Films with (11-20) faces: calculated band gap and electron affinity

The following table reports calculated values of the band gap and electron affinity for 12 films with (11-20) faces, obtained at the r2SCAN level in the unnamed plane-wave code.

| crystal | crystal structure | film | band gap (eV) | electron affinity (eV) |
|---|---|---|---|---|
| KClO3(11-20) | R3m | 11.4 Å | 5.81 | 0.9 |
| Sc2O3(11-20) | P-3m1 | 10.1 Å | 3.53 | 1.5 |
| AlBiO3(11-20) | R-3 | 10.1 Å | 3.03 | 3.0 |
| AlInSbN(11-20) | P3m1 | 3.9 Å | 1.87 | 3.5 |
| Y2ScGaN4(11-20) | R3m | 4.9 Å | 1.18 | 2.3 |
| MgGeN2(11-20) | P3m1 | 12.8 Å | 1.06 | 3.8 |
| GaInSbAs(11-20) | R3m | 8.8 Å | 1.05 | 3.9 |
| BaMg2As2(11-20) | P-3m1 | 6.7 Å | 1.02 | 2.9 |
| K4ZnP2(11-20) | R-3m | 11.2 Å | 0.90 | 1.8 |
| GaInAsN(11-20) | R3m | 7.6 Å | 0.77 | 4.5 |
| Al4SbAsP2(11-20) | R3m | 10.1 Å | 0.73 | 4.5 |
| Al3InSb3As(11-20) | R3m | 17.3 Å | 0.67 | 4.1 |

Taken together, the entries show the electron affinity falling as the band gap grows in most cases, so that a larger band gap mostly goes with a smaller electron affinity. One departure from the trend concerns AlInSbN(11-20) and K4ZnP2(11-20). Although the band gap of AlInSbN(11-20) is larger, at 1.87 eV compared with 0.90 eV, its electron affinity is larger, 3.5 eV against 1.8 eV. For the 3 crystals that contain oxygen, the mean electron affinity comes to 1.8 eV, and for the remaining crystals to 3.5 eV.